Work function, net spin moment per atom and density of states near the Fermi level calculated for films that contain manganese

We calculated the work function, net spin moment per atom and density of states near the Fermi level of 10 films that contain manganese with PBE in SIESTA. The results are collected in the table. The crystal structures were relaxed beforehand with PBEsol.

| crystal | crystal structure | film | work function (eV) | net moment per atom (μB) | DOS within 0.2 eV of the Fermi level (states/eV per atom) |
|---|---|---|---|---|---|
| MnMo(010) | Cmmm | 12.7 Å | 4.21 | 0.72 | 1.079 |
| MnSb(11-20) | NiAs type | 6.0 Å | 4.15 | 1.70 | 0.644 |
| MnFeNi2(100) | I-4m2 | 3.5 Å | 3.92 | 2.09 | 1.152 |
| MnAl2Co(110) | P4/mmm | 7.9 Å | 4.51 | 0.73 | 0.787 |
| MnPt6Mo(111) | – | 9 Å, Mo at the surface | 5.30 | 0.61 | 0.765 |
| MnNiSb2(11-20) | – | 8 Å, Ni at the surface | 4.60 | 0.60 | 0.743 |
| MnGa(110) | P4/mmm | 7.6 Å | 4.33 | 1.35 | 0.797 |
| MnFe2(001) | Fmmm | 5.9 Å | 4.59 | 1.81 | 1.318 |
| MnFeCo(100) | Fmm2 | 4.1 Å | 3.54 | 2.24 | 1.312 |
| Mn2AuIr(110) | P4/mmm | 4.0 Å | 4.39 | 2.15 | 0.847 |

Crystals with a larger work function mostly have a smaller net spin moment per atom. MnFe2(001) and MnMo(010) run against this tendency. The work function is 4.59 eV for MnFe2(001) and 4.21 eV for MnMo(010), but the net spin moment per atom of MnFe2(001), 1.81 μB, is larger than that of MnMo(010), 0.72 μB. MnSb(11-20) and Mn2AuIr(110) form another exception. Although Mn2AuIr(110) has the larger work function of the two, at 4.39 eV compared with 4.15 eV, its net spin moment per atom of 2.15 μB is larger than the 1.70 μB of MnSb(11-20). The work function hardly distinguishes MnGa(110) from Mn2AuIr(110), at 4.33 eV and 4.39 eV. The net spin moment per atom, at 1.35 μB and 2.15 μB, does. The mean net spin moment per atom is 2.05 μB for the 3 crystals that contain iron and 1.12 μB for all others.